### Films that contain titanium and their calculated electron affinity, band gap and surface energy

The electron affinity, band gap and surface energy given here for 9 films that contain titanium were obtained by calculation, with r2SCAN as the method and the unnamed code as the code.

```
crystal          crystal structure    film  electron affinity (eV)  band gap (eV)  surface energy (J/m²)
ZrTiO4(001)                   P2/c   5.1 Å                   2.934           3.48                  1.149
SrCaTi2O6(100)               I-42m   5.4 Å                   2.164           3.64                  1.001
TiGeO4(010)                   Cmmm   9.6 Å                   6.575           1.19                  1.274
KLaTiO4(100)                P4/nmm   3.8 Å                   1.482           4.06                  0.787
TiSiO4(100)                   Cmmm  15.7 Å                   6.498           1.33                  0.906
SrZrTiPbO6(100)                I-4   8.6 Å                   3.100           2.90                  1.173
TiO2(101)                 I4_1/amd   3.5 Å                   4.642           3.51                  0.555
LiLaTiO4(100)               P4/nmm   7.5 Å                   1.955           3.39                  0.977
Sr2ZrTiO6(100)                I4/m  11.2 Å                   2.927           3.42                  1.191
```

Looking at the band gap column, KLaTiO4(100) stands at the top with 4.06 eV, whereas TiGeO4(010), at 1.19 eV, has the smallest band gap of the table. Across the table, crystals with a larger electron affinity mostly have a smaller band gap, although the link is not strict. A counterexample appears with TiO2(101) and LiLaTiO4(100): with 4.642 eV against 1.955 eV, TiO2(101) has the larger electron affinity, and still its band gap is larger, at 3.51 eV compared with 3.39 eV.